**Computed mean nearest-neighbour distance and formation energy for crystals that contain cadmium**

Below are 12 crystals that contain cadmium with their mean nearest-neighbour distance and formation energy, calculated with PET-MAD-S 1.6+D3(BJ) using UPET. The mean atomic mass comes straight from the formula, not from the calculations.

\begin{tabular}{lrrrr}
\hline
crystal & structure & mean nearest-neighbour distance (Å) & formation energy (eV/atom) & mean atomic mass (u) \\
\hline
Cs2Cd2Br3Cl3 & Pmm2 & 2.86 & -1.75 & 83.67 \\
MgZn2CdS4 & Pm & 2.36 & -1.16 & 49.46 \\
MgCdHgS3 & P3m1 & 2.49 & -0.94 & 72.25 \\
CdHgBr4 & P-4m2 & 2.63 & -0.93 & 105.44 \\
CdZnS2 & P3m1 & 2.37 & -0.92 & 60.48 \\
ZnCd3SeS3 & Pm & 2.44 & -0.87 & 72.22 \\
Cd5Se2S3 & R3m & 2.56 & -0.80 & 81.62 \\
Cd2SeS & Pmn2\_1 & 2.56 & -0.79 & 83.96 \\
Cd3Te2S & I-4m2 & 2.69 & -0.62 & 104.08 \\
Cd3Hg2Se2S3 & R3m & 2.56 & -0.58 & 99.25 \\
Mg2CdHg3Te6 & C2 & 2.80 & -0.54 & 127.37 \\
Cd2Cu3AgGe2Te8 & C2 & 2.61 & -0.20 & 105.59 \\
\hline
\end{tabular}

Ordering the crystals by rising mean atomic mass puts them roughly in order of rising mean nearest-neighbour distance too. Cd2Cu3AgGe2Te8 and Cs2Cd2Br3Cl3 run the other way. The mean atomic mass of Cd2Cu3AgGe2Te8, at 105.59 u, is higher than the 83.67 u of Cs2Cd2Br3Cl3, yet the mean nearest-neighbour distance of Cd2Cu3AgGe2Te8 is smaller, at 2.61 Å against 2.86 Å. The largest mean nearest-neighbour distance belongs to Cs2Cd2Br3Cl3 (2.86 Å), the smallest mean nearest-neighbour distance to MgZn2CdS4 (2.36 Å).